Minimum direct gap, ionisation energy and electron affinity calculated for films with (001) faces

The following table contains minimum direct gap, ionisation energy and electron affinity for 16 films with (001) faces. The values were calculated with the unnamed plane-wave code at the r2SCAN level.

```json
[
  {"crystal": "RbCl(001)", "crystal structure": "rock salt", "film": "16.7 Å", "minimum direct gap (eV)": 5.47, "ionisation energy (eV)": 6.314, "electron affinity (eV)": 0.84},
  {"crystal": "MgH2(001)", "crystal structure": "rutile", "film": "13.5 Å", "minimum direct gap (eV)": 4.62, "ionisation energy (eV)": 5.623, "electron affinity (eV)": 1.65},
  {"crystal": "HfO2(001)", "crystal structure": "rutile", "film": "19.4 Å", "minimum direct gap (eV)": 4.33, "ionisation energy (eV)": 5.965, "electron affinity (eV)": 1.64},
  {"crystal": "LaYO3(001)", "crystal structure": "C2/m", "film": "5.7 Å", "minimum direct gap (eV)": 3.95, "ionisation energy (eV)": 5.147, "electron affinity (eV)": 1.30},
  {"crystal": "MgSiO3(001)", "crystal structure": "C2/m", "film": "22.2 Å", "minimum direct gap (eV)": 3.49, "ionisation energy (eV)": 6.274, "electron affinity (eV)": 2.78},
  {"crystal": "Li2O(001)", "crystal structure": "Pnma", "film": "11.7 Å", "minimum direct gap (eV)": 3.11, "ionisation energy (eV)": 3.970, "electron affinity (eV)": 0.86},
  {"crystal": "GeO2(001)", "crystal structure": "P4_12_12", "film": "7.2 Å", "minimum direct gap (eV)": 2.85, "ionisation energy (eV)": 8.326, "electron affinity (eV)": 5.48},
  {"crystal": "Ge(001)", "crystal structure": "diamond", "film": "4.3 Å, H-capped", "minimum direct gap (eV)": 2.63, "ionisation energy (eV)": 5.617, "electron affinity (eV)": 2.99},
  {"crystal": "LiAgF4(001)", "crystal structure": "P2_1/c", "film": "8.1 Å", "minimum direct gap (eV)": 1.51, "ionisation energy (eV)": 9.238, "electron affinity (eV)": 7.72},
  {"crystal": "ZnSb(001)", "crystal structure": "Pbca", "film": "4.0 Å", "minimum direct gap (eV)": 1.36, "ionisation energy (eV)": 4.607, "electron affinity (eV)": 3.58},
  {"crystal": "SiGe(001)", "crystal structure": "C2/c", "film": "7.2 Å, H-capped", "minimum direct gap (eV)": 1.32, "ionisation energy (eV)": 4.675, "electron affinity (eV)": 3.48},
  {"crystal": "AgIO4(001)", "crystal structure": "I4_1/a", "film": "8.8 Å", "minimum direct gap (eV)": 1.21, "ionisation energy (eV)": 7.389, "electron affinity (eV)": 6.57},
  {"crystal": "Ag2SeO4(001)", "crystal structure": "Fddd", "film": "15.7 Å", "minimum direct gap (eV)": 1.08, "ionisation energy (eV)": 6.460, "electron affinity (eV)": 5.38},
  {"crystal": "PbSe(001)", "crystal structure": "rock salt", "film": "15.6 Å", "minimum direct gap (eV)": 1.04, "ionisation energy (eV)": 4.604, "electron affinity (eV)": 3.59},
  {"crystal": "Si(001)", "crystal structure": "Cmcm", "film": "12.7 Å, H-capped", "minimum direct gap (eV)": 0.81, "ionisation energy (eV)": 4.524, "electron affinity (eV)": 3.75},
  {"crystal": "Pb2TeSe(001)", "crystal structure": "C2/m", "film": "7.3 Å", "minimum direct gap (eV)": 0.61, "ionisation energy (eV)": 4.235, "electron affinity (eV)": 3.74}
]
```

The electron affinity ranges from 0.84 eV for RbCl(001) to 7.72 eV for LiAgF4(001). The minimum direct gap is mostly smaller where the electron affinity is larger. This tendency is not followed by LiAgF4(001) and PbSe(001). Although LiAgF4(001) has the larger electron affinity (7.72 eV against 3.59 eV), its minimum direct gap is larger (1.51 eV against 1.04 eV). A mean electron affinity of 6.56 eV is found for the 3 crystals that contain silver, compared with 2.74 eV for the remainder.